The volume per atom and Fermi velocity of 13 crystals of space group P4mm were calculated with PBEsol in the unnamed code, and the results are collected in the following table. Unlike the other columns, the mean atomic mass needs no calculation of this kind, since it follows from the formula.

```
crystal   volume per atom (Å³)  mean atomic mass (u)  mean Fermi velocity (×10⁵ m/s)
Hf2InAg                  20.28                144.92                            3.76
TiTaW2                   16.15                149.12                            4.41
TiTaGe2                  16.15                 93.52                            5.25
PtRhIr2                  14.16                170.61                            4.95
AlRhRuMo                 13.74                 81.73                            5.00
TiCu2Mo                  13.64                 67.73                            2.14
TiCoIr2                  13.52                122.81                            2.35
TiAlCoIr                 13.10                 81.50                            2.42
TiAlCoCu                 12.65                 49.33                            2.97
TaAlCoNi                 12.59                 81.39                            3.67
CoCuPtRu                 12.54                104.66                            3.16
NiRuSi2                  12.16                 53.98                            2.56
AlCoCu2                  11.48                 53.25                            3.62
```

The volume per atom is largest for Hf2InAg, at 20.28 Å³, and smallest for AlCoCu2, at 11.48 Å³. As a rule, though not without exceptions, a larger volume per atom goes together with a higher mean atomic mass in this table. One exception is TiCu2Mo compared with CoCuPtRu. Its volume per atom of 13.64 Å³ exceeds the 12.54 Å³ of CoCuPtRu, while its mean atomic mass of 67.73 u is lower than the 104.66 u of CoCuPtRu. The crystals TiCu2Mo and TiCoIr2 have nearly the same volume per atom, 13.64 Å³ and 13.52 Å³, yet their mean atomic mass differs clearly: 67.73 u against 122.81 u.